Calculated density, formation energy and maximum zone-centre phonon frequency without LO shift for crystals of four elements

Below are density, formation energy and maximum zone-centre phonon frequency without LO shift for 7 crystals of four elements. Every value comes from MACE-MPA-0 calculations done in MACE.

| crystal | density (g/cm³) | formation energy (eV/atom) | max. phonon at Γ, no LO shift (cm⁻¹) |
|---|---|---|---|
| Ba3Zr2SnO9 (P4/mmm) | 6.246 | -3.03 | 702 |
| Ba2BiAsO6 (Fm-3m) | 7.210 | -2.07 | 651 |
| KCa2OsO6 (Fm-3m) | 4.397 | -1.73 | 841 |
| LiGaPtCl6 (P-31c) | 4.221 | -0.96 | 260 |
| VWSi3Ge (Amm2) | 7.992 | -0.29 | 353 |
| ZrTaZnPd (P4mm) | 10.623 | -0.19 | 168 |
| MgCoAgSb (Pmn2_1) | 7.409 | 0.01 | 257 |

As a rule, though with exceptions, the maximum zone-centre phonon frequency without LO shift is lower in crystals whose formation energy is higher. An exception is KCa2OsO6 against Ba3Zr2SnO9. Its formation energy is higher (-1.73 eV/atom against -3.03 eV/atom), yet its maximum zone-centre phonon frequency without LO shift is higher (841 cm⁻¹ against 702 cm⁻¹). Mean maximum zone-centre phonon frequency without LO shift: 731 cm⁻¹ for the 3 crystals that contain oxygen, 260 cm⁻¹ for all others.